The table gives the mean nearest-neighbour distance and energy above the bulk calculated for 7 sheets that contain antimony. The calculations were performed with UPET 0.3.1 at the PET-OMAD-S+D3(BJ) level.

```
crystal              form  mean nearest-neighbour distance (Å)  energy above the bulk (J/m²)
Sb2TeSe2         3 layers                               2.8776                           0.7
BiSb3Te2Se4      2 layers                               2.8282                           0.7
Bi3SbTe6         2 layers                               3.0251                           0.7
Sb2Te3       single layer                               2.9877                           0.8
BiSbSe3          2 layers                               2.8279                           0.7
BiSbS3           3 layers                               2.7062                           0.6
BiSbTe3          3 layers                               3.0216                           0.8
```

- On the whole, crystals with a higher energy above the bulk are found to have a larger mean nearest-neighbour distance.
- An exception is found for Sb2Te3 and Bi3SbTe6. The energy above the bulk of Sb2Te3 is higher (0.8 J/m² against 0.7 J/m²), yet its mean nearest-neighbour distance is smaller (2.9877 Å against 3.0251 Å).
- The smallest mean nearest-neighbour distance is obtained for BiSbS3, with 2.7062 Å, and the largest for Bi3SbTe6, with 3.0251 Å.